Results for crystals that contain boron: formation energy, net spin moment per atom outside the frozen 4f shells and volume per atom

This table contains formation energy, net spin moment per atom outside the frozen 4f shells and volume per atom of 10 crystals that contain boron, computed at the PBE level with VASP.

```
crystal     structure  formation energy (eV/atom)  net moment per atom, without frozen 4f (μB)  volume per atom (Å³)
Tm3Fe13B2      P6/mmm                       -0.19                                          1.4                 13.17
Pr3Fe4RhB2     P4/mbm                       -0.01                                          0.7                 16.93
TbMnB4           Pbam                       -0.64                                          0.2                  9.65
Tb3VB5C2         Cmcm                       -0.37                                          0.0                 11.43
Er3Cr7BC     P6_3/mmc                        0.13                                          0.0                 14.03
NdCr2BAs         Cmcm                       -0.25                                          0.0                 15.63
TmFeBC           P4_1                       -0.27                                          0.0                 12.46
TmCoB4           Pbam                       -0.62                                          0.0                  9.25
TmMnB3C          Pbam                       -0.47                                          0.0                  9.04
TbFeB4           Pbam                       -0.60                                          0.0                  9.52
```

The formation energy is highest for Er3Cr7BC and lowest for TbMnB4, with values of 0.13 eV/atom and -0.64 eV/atom respectively. Where the volume per atom is larger, the formation energy is usually higher too. An exception is seen for TbMnB4 and TmMnB3C: TbMnB4 has the larger volume per atom of the two (9.65 Å³ against 9.04 Å³), yet its formation energy is lower (-0.64 eV/atom against -0.47 eV/atom). Among the listed crystals, 3 contain terbium. Their mean formation energy is -0.54 eV/atom, compared with -0.24 eV/atom for the rest.

Some of these crystals exist only on paper, and whether all of them can be made is not shown by calculations of this kind.